Minimum direct gaps calculated for crystals of four elements

Using GPAW, we computed the minimum direct gaps of 21 crystals of four elements at the HSE06@PBE level. The results are listed in the table. Structural relaxation had been carried out separately with PBE+D3(BJ) before the properties were computed. The column for the mean atomic mass contains values derived from the chemical formulae, not from the calculations.

```
crystal,mean atomic mass (u),minimum direct gap (eV)
BiSbSe2I2 (Pmn2_1),124,2.0
BiSbI3Cl3 (P3),102,2.9
ZrPbI2O2 (P4mm),97,3.3
Na2Tl2Br2O (I4/mmm),90,1.6
BaZrI2O2 (P4mm),86,3.1
Hf2PS2Cl (Pm),81,1.1
Ga8Te3Se3S2 (Pm),78,1.1
Y2HSe2I (Pmm2),77,1.3
W2Mo2TeS7 (P3m1),76,1.6
MgHgBr2Cl2 (Cm),76,3.5
Ba2SnPbCl8 (P4mm),74,4.0
HfSn4Se2S8 (P3m1),71,1.9
Cs2Na2Br2O (I4/mmm),70,2.4
Ge2SnSe3S3 (P31m),66,1.3
Al3Ga5Se6S2 (P3m1),60,1.8
Al8Te2Se5S (P3m1),56,2.0
K2Na2Br2O (I4/mmm),43,2.7
Na4SrS2F2 (P4/mmm),31,2.7
Al2AsPO8 (P222),24,5.5
GaB3PN3 (Pmm2),22,2.5
AlB5P2N4 (Amm2),17,1.3
```

Separating the 7 crystals that contain selenium from the rest gives mean values of the minimum direct gap of 1.6 eV and 2.7 eV, respectively. We find no evident connection between the minimum direct gap and the mean atomic mass for this set of crystals.